For this screening we calculated the change in volume per atom and distance to the site's neighbours of 10 point defects in crystals that contain antimony using PBE as implemented in CP2K, and the results are collected in the table.

```
crystal	crystal structure	defect	change in volume (%)	mean distance to neighbours (Å)
Al2GaIn2Sb5	R3m	Pb-doped, cell of 30 atoms	2.38	2.9991
Hf2GaSb3	P-4m2	12.5% W	-1.66	2.9366
YPtSb	half-Heusler	Ag-doped, cell of 48 atoms	0.67	2.9240
Al2GaInSb4	Pm	Hg-doped, cell of 32 atoms	0.76	2.8276
GaIn2SbP2	P3m1	25% Mg	-1.40	2.6463
Al3SbAs2	I-4m2	Ge-doped, cell of 30 atoms	-1.42	2.4891
Ga2SbAs	P-4m2	25% Sn	0.22	2.6412
Sr3SbN	Pm-3m	As-doped, cell of 35 atoms	-0.77	3.6652
In4SbAs3	Amm2	8.33% Sn	1.35	2.8436
B2SbAs	P-4m2	Si-doped, cell of 32 atoms	-0.63	2.0840
```

Pb-doped Al2GaIn2Sb5 stands out with the largest change in volume per atom in the table (2.38 %), and Hf2GaSb3 with 12.5% W has the smallest change in volume per atom (-1.66 %). There is no clear link between the change in volume per atom and the distance to the site's neighbours in these results. The 4 crystals that contain indium have a mean change in volume per atom of 0.77 %, compared with -0.60 % for the rest.